# Crystals of space group R3m that contain phosphorus: volume per atom and band gap

The following 8 crystals of space group R3m that contain phosphorus are listed with their volume per atom and band gap, as calculated in the unnamed plane-wave code with r2SCAN+D3(BJ)-ATM. The column of mean atomic mass follows directly from each formula.

```
crystal	volume per atom (Å³)	mean atomic mass (u)	band gap (eV)
Be2PI	20.71	44.0	1.618
ZnSnAsP	23.64	72.5	0.280
Al2GaIn2P5	22.26	50.8	1.542
Al2PN	14.88	24.7	0.000
Ga2SbP	24.12	73.0	0.000
GaIn4P5	24.39	68.4	0.917
CdSnAsP	26.80	84.3	0.000
K4CdAsP	36.41	53.5	1.106
```

The largest volume per atom belongs to K4CdAsP, at 36.41 Å³. The smallest belongs to Al2PN, at 14.88 Å³. Crystals with a larger volume per atom mostly have a higher mean atomic mass as well. Against the tendency: volume per atom 36.41 Å³ for K4CdAsP and 24.12 Å³ for Ga2SbP, mean atomic mass 53.5 u and 73.0 u. The mean atomic mass of K4CdAsP is thus lower despite its larger volume per atom. The mean volume per atom is 28.95 Å³ among the 3 crystals that contain arsenic and 21.27 Å³ among the others.